The table below gives density of states near the Fermi level and density for 6 crystals of space group P4/nmm, calculated with MS2 using VASP. Keep in mind that the mean atomic mass is fixed by the formula alone and is not a calculated result.

```
crystal  DOS within 0.2 eV of the Fermi level (states/eV per atom)  density (g/cm³)  mean atomic mass (u)
WMo                                                          0.497            14.98                139.90
TaMo                                                         0.608            13.96                138.45
CuW                                                          0.547            15.05                123.69
PtSi                                                         0.122            13.01                111.58
AgMo                                                         0.726            10.37                101.91
TiCu                                                         0.603             6.63                 55.71
```

As a rule, the density is higher where the mean atomic mass is higher. This is a tendency, not a strict law. Compare WMo with CuW. Although WMo has the higher mean atomic mass (139.90 u, against 123.69 u), its density of 14.98 g/cm³ is lower than the 15.05 g/cm³ of CuW. Keep in mind that density equals mean atomic mass over volume per atom. If the mass is given in u and the volume in Å³, the factor 1.6605 converts the ratio to g/cm³. Of the crystals listed, CuW has the highest density (15.05 g/cm³) and TiCu the lowest (6.63 g/cm³).